**C-axis product of resistivity and mean free path, density of states near the Fermi level and c-axis Drude plasma energy of crystals of space group P4/mmm that contain tungsten**

This exercise uses 15 crystals of space group P4/mmm that contain tungsten. Their c-axis product of resistivity and mean free path, density of states near the Fermi level and c-axis Drude plasma energy come from calculations with r2SCAN in the unnamed plane-wave code. The mean atomic mass is not a calculated result. It follows from the formula.

| crystal | c-axis product of resistivity and mean free path (×10⁻¹⁶ Ω m²) | DOS within 0.2 eV of the Fermi level (states/eV per atom) | mean atomic mass (u) | c-axis Drude plasma energy (eV) |
|---|---|---|---|---|
| Ti3Al2W | 43.0 | 0.6 | 63.6 | 1.54 |
| Ta3Ru2W | 28.4 | 0.6 | 154.8 | 2.86 |
| Ru3WSi2 | 26.8 | 0.3 | 90.5 | 3.63 |
| TiWGe4 | 21.3 | 0.3 | 87.0 | 3.73 |
| Ta2RuW | 18.6 | 0.4 | 161.7 | 4.02 |
| Ti2NiW | 14.5 | 0.9 | 84.6 | 3.95 |
| Ti2InW | 14.4 | 0.6 | 98.6 | 3.48 |
| Ta2IrW | 12.5 | 0.6 | 184.5 | 4.76 |
| Pt2WMo | 10.3 | 0.8 | 167.5 | 5.32 |
| AgIr2W | 9.6 | 0.7 | 169.0 | 5.74 |
| Ta2PtW | 9.4 | 0.7 | 185.2 | 5.03 |
| Rh2WMo | 9.1 | 0.5 | 121.4 | 6.59 |
| TaW2Mo3 | 8.7 | 0.5 | 139.4 | 6.83 |
| WMo3 | 7.7 | 0.5 | 117.9 | 7.42 |
| TiTaW2 | 4.6 | 1.2 | 149.1 | 8.10 |

The c-axis Drude plasma energy and the c-axis product of resistivity and mean free path mostly move in opposite ways. A crystal with a higher c-axis Drude plasma energy usually has a smaller c-axis product of resistivity and mean free path. Compare TiWGe4 and Ti2InW. The c-axis Drude plasma energy is higher for TiWGe4, 3.73 eV against 3.48 eV. Still, the c-axis product of resistivity and mean free path of TiWGe4 is larger, 21.3 ×10⁻¹⁶ Ω m² against 14.4 ×10⁻¹⁶ Ω m². Take the 4 crystals that contain molybdenum. Their c-axis Drude plasma energy is 6.54 eV on average. The remaining crystals average 4.26 eV. TiTaW2 has the highest c-axis Drude plasma energy in the table, 8.10 eV. The lowest c-axis Drude plasma energy belongs to Ti3Al2W, with 1.54 eV.